Table of electron affinity, minimum direct gap and ionisation energy for films that contain cadmium

The table below lists the electron affinity, minimum direct gap and ionisation energy of 7 films that contain cadmium, all of which I calculated with PBEsol in Quantum ESPRESSO.

| crystal | crystal structure | film | electron affinity (eV) | minimum direct gap (eV) | ionisation energy (eV) |
|---|---|---|---|---|---|
| Mg2Cd2HgS5(11-20) | R3m | 8.2 Å | 4.253 | 1.8 | 6.01 |
| MgCd3Te2S2(11-20) | R3m | 4.3 Å | 3.561 | 2.2 | 5.78 |
| MgZnCd2O4(11-20) | P3m1 | 6.8 Å | 4.689 | 1.0 | 5.65 |
| CdHgTeS(11-20) | P3m1 | 4.4 Å | 3.765 | 1.8 | 5.57 |
| MgCd3O4(010) | Amm2 | 13.0 Å | 5.035 | 0.5 | 5.56 |
| HgCdTe2(11-20) | – | 9 Å, Te at the surface | 4.144 | 0.9 | 5.07 |
| CdHg2Te3(010) | Imm2 | 20.7 Å | 4.665 | 0.3 | 4.97 |

On the whole, the ionisation energy is higher where the minimum direct gap is larger. MgCd3Te2S2(11-20) has a larger minimum direct gap than Mg2Cd2HgS5(11-20) (2.2 eV against 1.8 eV), yet its ionisation energy is lower: 5.78 eV against 6.01 eV. Among the crystals that contain magnesium, 4 in all, the ionisation energy averages 5.75 eV. The remaining crystals average 5.20 eV. I find the highest ionisation energy for Mg2Cd2HgS5(11-20) and the lowest for CdHg2Te3(010), at 6.01 eV and 4.97 eV respectively.